The maximum gap near the Fermi level and defect formation energy in this table were calculated for 12 point defects in crystals that contain silicon with PBE. The calculations were run in GPAW.

| crystal | crystal structure | defect | max. gap near the Fermi level (eV) | defect formation energy (eV) |
|---|---|---|---|---|
| Si5Ge3C2 | C2 | Ge-on-Si antisite (site 2 of 3), cell of 30 atoms | 0.586 | 0.05 |
| Si4SnC5 | I-4m2 | C vacancy (site 1 of 3), cell of 49 atoms | 1.078 | 4.46 |
| SiGe5N8 | Pm | N vacancy (site 3 of 8), cell of 27 atoms | 0.441 | 2.15 |
| Si5GeC6 | P3m1 | H interstitial, cell of 49 atoms | 1.186 | 2.68 |
| Si3N4 | P31c | N interstitial, cell of 29 atoms | 2.578 | 6.93 |
| Si5GeN8 | Pm | Ge-on-Si antisite (site 5 of 5), cell of 28 atoms | 3.894 | 2.64 |
| SiO2 | P4_2/mnm | O interstitial, −3.6% biaxial strain in the (001) plane, cell of 25 atoms | 5.357 | 9.91 |
| SiC | P6_3mc | Cu interstitial, cell of 49 atoms | 1.843 | 5.96 |
| Si3Ge3N8 | Imm2 | N vacancy (site 2 of 4), cell of 27 atoms | 0.787 | 3.86 |
| SiGeN2O | Cm | O vacancy (next to 2 Ge), cell of 29 atoms | 2.834 | 2.99 |
| Si9Ge | Cm | Ge-on-Si antisite (site 7 of 9), cell of 30 atoms | 0.710 | -0.03 |
| Si5Sn3 | P-43m | Sn-on-Si antisite (next to 1 Si and 3 Sn), cell of 32 atoms | 0.336 | 0.34 |

At 5.357 eV, the maximum gap near the Fermi level of the O interstitial in SiO2 is the largest listed here. The smallest value, 0.336 eV, is that of the Sn-on-Si antisite in Si5Sn3. The maximum gap near the Fermi level and the defect formation energy tend to rise together: a larger maximum gap near the Fermi level usually comes with a higher defect formation energy. Not every pair follows the pattern. For the Ge-on-Si antisite in Si5GeN8 and the C vacancy in Si4SnC5, the maximum gaps near the Fermi level are 3.894 eV and 1.078 eV, so the Ge-on-Si antisite in Si5GeN8 has the larger maximum gap near the Fermi level, yet the defect formation energies are 2.64 eV and 4.46 eV, and the defect formation energy of the Ge-on-Si antisite in Si5GeN8 is the lower one. A further case of this kind is the H interstitial in Si5GeC6 compared with the N vacancy in Si3Ge3N8. Although the H interstitial in Si5GeC6 has the larger maximum gap near the Fermi level of the two, at 1.186 eV against 0.787 eV, its defect formation energy is lower, at 2.68 eV against 3.86 eV.